Crystals that contain germanium compared by mean nearest-neighbour distance and density

The table lists the mean nearest-neighbour distance and density of 8 crystals that contain germanium, calculated with AM05 in VASP 6.6.1. The column for mean atomic mass is derived from the formula alone.

```json
[
  {"crystal": "Ge6SnPb (P3m1)", "mean nearest-neighbour distance (Å)": 2.5446, "mean atomic mass (u)": 95, "density (g/cm³)": 5.91},
  {"crystal": "Si4GeC3 (P-43m)", "mean nearest-neighbour distance (Å)": 1.9922, "mean atomic mass (u)": 28, "density (g/cm³)": 3.63},
  {"crystal": "Ge3Sn (P-4m2)", "mean nearest-neighbour distance (Å)": 2.5390, "mean atomic mass (u)": 84, "density (g/cm³)": 5.36},
  {"crystal": "Si2Ge5Sn (P3m1)", "mean nearest-neighbour distance (Å)": 2.4495, "mean atomic mass (u)": 67, "density (g/cm³)": 4.72},
  {"crystal": "Ge2PbC (P-6m2)", "mean nearest-neighbour distance (Å)": 2.1763, "mean atomic mass (u)": 91, "density (g/cm³)": 7.29},
  {"crystal": "MnPdGe (P-62m)", "mean nearest-neighbour distance (Å)": 2.5453, "mean atomic mass (u)": 78, "density (g/cm³)": 9.12},
  {"crystal": "Ta4AlGeC2 (P-6m2)", "mean nearest-neighbour distance (Å)": 2.3189, "mean atomic mass (u)": 106, "density (g/cm³)": 12.58},
  {"crystal": "Si5Ge6Sn (C2)", "mean nearest-neighbour distance (Å)": 2.4225, "mean atomic mass (u)": 58, "density (g/cm³)": 4.26}
]
```

The density is highest for Ta4AlGeC2 (12.58 g/cm³) and lowest for Si4GeC3 (3.63 g/cm³). Mean atomic mass and density mostly rise together here. Ge6SnPb runs against this: its mean atomic mass is higher than that of MnPdGe (95 u against 78 u), but its density is lower (5.91 g/cm³ against 9.12 g/cm³). Why Ge6SnPb is less dense than MnPdGe: its volume per atom is 26.7 Å³, against 14.2 Å³. This more than offsets its heavier atoms, as density equals mean atomic mass divided by volume per atom. The density averages 4.20 g/cm³ over the 3 crystals that contain silicon and 8.05 g/cm³ over all others.